### Crystals that contain oxygen: maximum atomic spin moment and formation energy

Calculated values (PBEsol, VASP) of the maximum atomic spin moment and formation energy are tabulated for 11 crystals that contain oxygen.

| crystal | max. spin moment of an atom (μB) | formation energy (eV/atom) |
|---|---|---|
| VAgSeO (Pmm2) | 1.74 | −0.7773 |
| CuAs2O4 (P4_2/mbc) | 0.61 | −1.0468 |
| LiCuO2 (R-3m) | 0.86 | −1.1041 |
| Na2CoNiO4 (P-3m1) | 0.73 | −1.2783 |
| Cr3PO7 (R3m) | 2.85 | −1.9494 |
| VPO4 (Cmcm) | 1.87 | −2.3090 |
| LaLuFe2O6 (R32) | 2.54 | −2.4314 |
| La2Mn2O7 (Fd-3m) | 2.76 | −2.5876 |
| VSiO4 (I4_1md) | 1.00 | −2.5917 |
| NdGaO3 (cubic perovskite) | 2.88 | −2.6067 |
| La2MnAlO6 (P4/mmm) | 2.99 | −3.0620 |

The formation energy of VAgSeO, −0.7773 eV/atom, is the highest formation energy in the table. At the other end stands La2MnAlO6 with −3.0620 eV/atom. The formation energy and the maximum atomic spin moment tend to move in opposite directions. Cr3PO7 and VSiO4 run against this. Cr3PO7 has the higher formation energy (−1.9494 eV/atom against −2.5917 eV/atom), but its maximum atomic spin moment, 2.85 μB, is larger than the 1.00 μB of VSiO4. A further exception is found for VAgSeO and Na2CoNiO4: VAgSeO has the higher formation energy (−0.7773 eV/atom against −1.2783 eV/atom), yet its maximum atomic spin moment is larger than that of Na2CoNiO4 (1.74 μB against 0.73 μB).